## Young's modulus, transverse speed of sound and mean nearest-neighbour distance of crystals that contain boron, calculated

This memo covers 18 crystals that contain boron. For each, Young's modulus, transverse speed of sound and mean nearest-neighbour distance were calculated with SevenNet-l3i5, using SevenNet 0.13.0.

| crystal | structure | Young's modulus (GPa) | transverse speed of sound (km/s) | mean nearest-neighbour distance (Å) |
|---|---|---|---|---|
| CoNiB | Ima2 | 270.46 | 3.531 | 2.12 |
| La4B2O5 | C2/m | 128.05 | 2.683 | 1.90 |
| CeIr3B | Pm-3m | 106.12 | 1.564 | 2.32 |
| ZrRh3B2 | P6/mmm | 182.51 | 2.712 | 2.32 |
| AlB3P4 | P-43m | 222.09 | 5.386 | 2.01 |
| Fe3NiB4 | Imm2 | 213.59 | 3.478 | 1.95 |
| Nb2VB6 | R-3m | 387.19 | 4.930 | 1.97 |
| B2SbN3 | Cmc2_1 | 85.60 | 2.524 | 1.64 |
| TaNbB4 | Immm | 386.11 | 3.997 | 2.01 |
| In5BN6 | Cm | 150.95 | 2.942 | 1.92 |
| LuGaB4 | Cmmm | 217.63 | 3.263 | 1.97 |
| Cr8B3C | P422 | 327.39 | 4.279 | 2.15 |
| TiV3Mn4B4 | Amm2 | 312.42 | 4.266 | 2.15 |
| CrFeCoMo3B4 | Pm | 297.66 | 3.698 | 2.08 |
| Mn5B2 | C2/c | 204.80 | 3.162 | 2.08 |
| Na3LiB4O8 | P1 | 50.37 | 3.097 | 1.57 |
| B4PN3 | P-43m | 499.48 | 7.564 | 1.64 |
| TaV3B4 | P-1 | 384.24 | 4.362 | 2.03 |

Sorting by transverse speed of sound roughly sorts by Young's modulus too. A higher transverse speed of sound mostly means a higher Young's modulus. The trend fails for AlB3P4 and TaNbB4. Of the two, AlB3P4 has the higher transverse speed of sound, at 5.386 km/s against 3.997 km/s. Yet its Young's modulus of 222.09 GPa is lower than the 386.11 GPa of TaNbB4.

The same kind of exception occurs for Na3LiB4O8 and La4B2O5. Na3LiB4O8 has the higher transverse speed of sound, 3.097 km/s compared with 2.683 km/s. Its Young's modulus, however, is lower, 50.37 GPa compared with 128.05 GPa. For crystals that contain vanadium (3 of them), the average Young's modulus is 361.28 GPa. For the others it is 222.85 GPa.